Point defects in crystals that contain selenium and their calculated outward shift of the neighbours and maximum shift of a host atom

The table gives the outward shift of the neighbours and maximum shift of a host atom calculated for 11 point defects in crystals that contain selenium. The calculations were performed with MACE 0.3.16 at the MACE-MPA-0+D3(BJ) level.

| crystal | crystal structure | defect | mean outward shift of neighbours (Å) | max. shift of a host atom (Å) |
|---|---|---|---|---|
| Ga4Te3Se | P3m1 | Se-on-Ga antisite (site 4 of 4), +2.25% biaxial strain in the (0001) plane, cell of 32 atoms | 0.23 | 1.18 |
| ZrHf2Se6 | P-3m1 | Se vacancy (site 1 of 3), cell of 35 atoms | 0.14 | 0.14 |
| WMoSe4 | P-3m1 | Se-on-W antisite, cell of 36 atoms | 0.12 | 0.19 |
| WMoSe2S2 | P3m1 | S vacancy (site 4 of 4), cell of 35 atoms | 0.07 | 0.07 |
| Ga2SeS | P3m1 | Ga vacancy (site 8 of 8), cell of 47 atoms | 0.05 | 1.55 |
| ZrHfSe3S | P3m1 | Se-on-S antisite, cell of 24 atoms | 0.01 | 0.02 |
| WMoSeS3 | P3m1 | W-on-Mo antisite (next to 6 S), cell of 36 atoms | 0.00 | 0.03 |
| Al2Se3 | Cc | Se vacancy (site 2 of 3), cell of 29 atoms | -0.01 | 1.25 |
| In4Se3S | P3m1 | S-on-Se antisite (site 1 of 3), cell of 32 atoms | -0.05 | 0.05 |
| W3MoSe8 | Pmm2 | W vacancy (site 3 of 3), cell of 23 atoms | -0.10 | 0.28 |
| W2Se3S | P3m1 | W vacancy (next to 6 Se), cell of 23 atoms | -0.11 | 0.15 |

No clear relation between the maximum shift of a host atom and the outward shift of the neighbours is apparent in this table. The maximum shift of a host atom ranges from 0.02 Å for the Se-on-S antisite in ZrHfSe3S to 1.55 Å for the Ga vacancy in Ga2SeS.